**Crystals that contain oxygen compared by density and volume per atom**

This table collects 9 crystals that contain oxygen together with their density and volume per atom. The values come from calculations with MACE-MPA-0, run in MACE 0.3.16. The mean atomic mass in the table is not a result of the calculations. It follows directly from the chemical formula.

```
crystal	structure	density (g/cm³)	mean atomic mass (u)	volume per atom (Å³)
MnAlO3	P-1	4.37	25.98	9.9
Li2Co3NiO8	R3m	4.70	26.95	9.5
In2CO3	P6_3/mcm	4.84	48.27	16.6
Li2TaVO6	P4/m	5.22	34.18	10.9
LaAlO3	P-3m1	5.59	42.78	12.7
CaHfAl2O6	I-42m	6.11	36.85	10.0
HfTeH2O6	R-3	7.12	40.41	9.4
HfWO5	Amm2	7.15	63.19	14.7
Lu2HgO4	I4/mmm	9.46	87.79	15.4
```

The volume per atom runs from 9.4 Å³ for HfTeH2O6 up to 16.6 Å³ for In2CO3. Crystals with a higher mean atomic mass mostly have a larger volume per atom as well. The trend is not followed by HfTeH2O6 and MnAlO3. The mean atomic mass of HfTeH2O6 is higher (40.41 u, against 25.98 u for MnAlO3), while the volume per atom of HfTeH2O6, at 9.4 Å³, is smaller than the 9.9 Å³ of MnAlO3.